The shear modulus, elastic constant C44, Poisson's ratio and longitudinal speed of sound of 13 crystals of space group I4/mmm were calculated with PBEsol by means of Quantum ESPRESSO. The values are reported in the table below.

| crystal | shear modulus (GPa) | C44 (GPa) | Poisson's ratio | longitudinal speed of sound (km/s) |
|---|---|---|---|---|
| TlCu2S2 | 21 | 16.62 | 0.3170 | 3.334 |
| TlNi2S2 | 20 | 16.44 | 0.3425 | 3.378 |
| TlPd3 | 47 | 78.75 | 0.3715 | 4.133 |
| BaRh2P2 | 53 | 39.19 | 0.2688 | 4.893 |
| BaZn2Si2 | 52 | 66.81 | 0.2057 | 5.084 |
| BaMg2Si2 | 41 | 51.49 | 0.1938 | 5.575 |
| Na2MgF4 | 32 | 25.57 | 0.2672 | 6.033 |
| Al3Cu | 36 | 24.78 | 0.3410 | 6.061 |
| CaRu2P2 | 91 | 76.52 | 0.2053 | 6.187 |
| GaIn2N3 | 110 | 134.92 | 0.2528 | 6.390 |
| Hf2TiN3 | 172 | 129.33 | 0.2480 | 6.696 |
| Al2Ru | 129 | 174.69 | 0.2080 | 7.475 |
| Sc2AlN3 | 167 | 182.94 | 0.1950 | 10.180 |

The highest elastic constant C44 in the table is found for Sc2AlN3 (182.94 GPa), and the lowest elastic constant C44 for TlNi2S2 (16.44 GPa). A tendency is seen for the shear modulus to increase with the elastic constant C44: crystals with a higher elastic constant C44 mostly show a higher shear modulus.

Comparison of TlPd3 with BaRh2P2 shows a departure from this pattern. The elastic constant C44 of TlPd3 is higher (78.75 GPa compared with 39.19 GPa), whereas its shear modulus is lower (47 GPa compared with 53 GPa). A mean elastic constant C44 of 149.06 GPa is obtained for the 3 crystals that contain nitrogen, as compared with 57.09 GPa for the others.